**Effective hole mass, band gap and effective electron mass of crystals that contain selenium**

For each of 8 crystals that contain selenium, the effective hole mass, band gap and effective electron mass were calculated with optB88-vdW, using SIESTA 5.4.2, and are entered in the table. Structures were relaxed beforehand with r2SCAN. Not all of these crystals need be possible to make. The calculations do not settle that, and some exist only on paper.

| crystal | hole mass (mₑ) | band gap (eV) | electron mass (mₑ) |
|---|---|---|---|
| Mg3CdSeS3 (Amm2) | 0.505 | 2.130 | 0.20 |
| Ba4Y2ScAlSe10 (Cm) | 0.493 | 1.640 | 0.49 |
| Ba4Y2ScInSe10 (Cm) | 0.489 | 1.508 | 0.48 |
| Mg2CdHgSeS3 (Amm2) | 0.414 | 1.367 | 0.17 |
| Ba4Y2ScSbSe10 (Cm) | 2.200 | 1.243 | 0.51 |
| Zn3TeSeS (Imm2) | 0.247 | 1.201 | 0.11 |
| Cd3TeSeS (Imm2) | 0.160 | 0.508 | 0.06 |
| MgCdHg2SeS3 (Pm) | 0.192 | 0.458 | 0.06 |

Most crystals with a larger effective hole mass have a larger band gap too, but the trend is not strict. Ba4Y2ScSbSe10 goes against this: its effective hole mass is larger than that of Ba4Y2ScAlSe10 (2.200 mₑ against 0.493 mₑ), yet its band gap of 1.243 eV is smaller than the 1.640 eV of Ba4Y2ScAlSe10.